## Crystals that contain silicon: density and volume per atom

Here we collect 10 crystals that contain silicon. For each one the table gives the density and volume per atom, calculated with MACE-MPA-0 using MACE 0.3.16.

| crystal | structure | density (g/cm³) | volume per atom (Å³) |
|---|---|---|---|
| SiGe2SnO8 | Cmm2 | 5.8 | 10.0 |
| Zr3SiO8 | Pmmm | 5.6 | 10.5 |
| Zr2HfSiO8 | Pm | 6.1 | 11.8 |
| NbReSi | P-62m | 11.3 | 15.0 |
| ZrTi6TaSi8 | Pmm2 | 5.4 | 15.2 |
| HfSi2O6 | C2 | 3.7 | 16.4 |
| Si7C | P-4m2 | 2.5 | 17.5 |
| ZnSiP2 | I-42d | 3.3 | 19.6 |
| Y2AlSi2 | Immm | 4.3 | 20.4 |
| Si7Ge2Sn | Cm | 3.4 | 22.3 |

If you compare pairs of crystals, the one with the higher density mostly has the smaller volume per atom. An example that breaks the pattern: NbReSi (density 11.3 g/cm³, volume per atom 15.0 Å³) and SiGe2SnO8 (density 5.8 g/cm³, volume per atom 10.0 Å³). Although the density of NbReSi is higher, its volume per atom is larger. For NbReSi the heavier atoms decide the comparison. With a mean atomic mass of 102.4 u against 35.0 u for SiGe2SnO8, it ends up denser than SiGe2SnO8 despite its larger volume per atom. Crystals that contain oxygen (4 of them) have a mean volume per atom of 12.2 Å³, whereas the other crystals average 18.3 Å³.